**Notes on band gaps of crystals of three elements**

This table holds the band gaps of 7 crystals of three elements, calculated with r2SCANh in VASP. The geometries come from an earlier relaxation with r2SCAN+D3(BJ). The mean atomic mass in the table is not a calculated result. It follows from the formula.

| crystal | mean atomic mass (u) | band gap (eV) |
|---|---|---|
| HfMo2O8 (C2/m) | 45.3 | 4.2 |
| ZrMo2O8 (C2/m) | 37.4 | 4.1 |
| P8Se11O (P1) | 56.6 | 2.6 |
| P8Se11S (P1) | 57.4 | 2.6 |
| P8TeSe11 (P1) | 62.2 | 2.3 |
| W3MoS8 (P-6m2) | 75.3 | 1.5 |
| Sb2TeSe2 (C2/m) | 105.8 | 0.4 |

Of all entries, HfMo2O8 comes out with the largest band gap (4.2 eV). The smallest band gap is that of Sb2TeSe2, at 0.4 eV. As a rule in this table, a larger band gap goes together with a lower mean atomic mass. An exception is HfMo2O8: its band gap is larger than that of ZrMo2O8 (4.2 eV against 4.1 eV), yet its mean atomic mass is higher (45.3 u against 37.4 u). Averaged over the 3 crystals that contain oxygen, the band gap is 3.6 eV. For the rest it is 1.7 eV.